# Crystals of space group P31m: band gaps

Calculations with PBEsol in GPAW 26.7.0 with local orbitals give the band gaps of the 6 crystals of space group P31m listed here. Mean atomic masses are given for reference. They follow from the chemical formulas and are not results of the calculations.

| crystal | band gap (eV) | mean atomic mass (u) |
|---|---|---|
| AlGa2In3Sb3As3 | 0.000 | 91.7 |
| Mg5ZnS6 | 3.003 | 31.6 |
| Sn3TeSe5 | 0.218 | 97.6 |
| MgZn5S6 | 2.267 | 45.3 |
| Pd3TeSe5 | 0.000 | 93.5 |
| Pt3TeSe5 | 0.000 | 123.1 |

Crystals with a higher mean atomic mass tend to have a smaller band gap. The trend does not hold everywhere. Compared with AlGa2In3Sb3As3, Sn3TeSe5 has a higher mean atomic mass (97.6 u against 91.7 u), but its band gap is larger (0.218 eV against 0.000 eV). Grouping the table shows a mean band gap of 0.073 eV among the 3 crystals that contain selenium and of 1.757 eV among the remainder.